The table below lists the density of states near the Fermi level, surface energy and maximum atomic spin moment of 7 films that contain iron, as calculated with PBE in GPAW with local orbitals.

| crystal | crystal structure | film | DOS within 0.2 eV of the Fermi level (states/eV per atom) | surface energy (J/m²) | max. spin moment of an atom (μB) |
|---|---|---|---|---|---|
| AlFe(110) | CsCl type | 8.2 Å | 0.96 | 2.01 | 2.014 |
| GaFe3(111) | Cu3Au type | 8.4 Å | 0.86 | 2.19 | 2.464 |
| Fe3Si(110) | Fm-3m | 7.9 Å | 0.88 | 2.54 | 2.567 |
| Fe3Pt(111) | Cu3Au type | 8.6 Å | 1.18 | 2.15 | 2.799 |
| FeCo(110) | CsCl type | 10.0 Å | 0.72 | 2.84 | 2.810 |
| FeRh(110) | CsCl type | 10.6 Å | 0.89 | 2.02 | 3.169 |
| FeCl2(100) | rutile | 5.9 Å | 0.95 | 0.24 | 3.397 |

Crystals with a higher density of states near the Fermi level are generally found to have a lower surface energy, although the trend is not followed in every case. Exceptions do occur. For Fe3Pt(111), a density of states near the Fermi level of 1.18 states/eV per atom is found together with a surface energy of 2.15 J/m², and for FeCl2(100), a density of states near the Fermi level of 0.95 states/eV per atom together with a surface energy of 0.24 J/m². Thus Fe3Pt(111) has the higher density of states near the Fermi level, but its surface energy is higher. If AlFe(110) is compared with FeCl2(100), the values of density of states near the Fermi level, 0.96 states/eV per atom and 0.95 states/eV per atom, are seen to be close, while those of surface energy, 2.01 J/m² and 0.24 J/m², are not. At one end of the range lies Fe3Pt(111), whose density of states near the Fermi level of 1.18 states/eV per atom is the highest in the table. At the other end lies FeCo(110), with 0.72 states/eV per atom.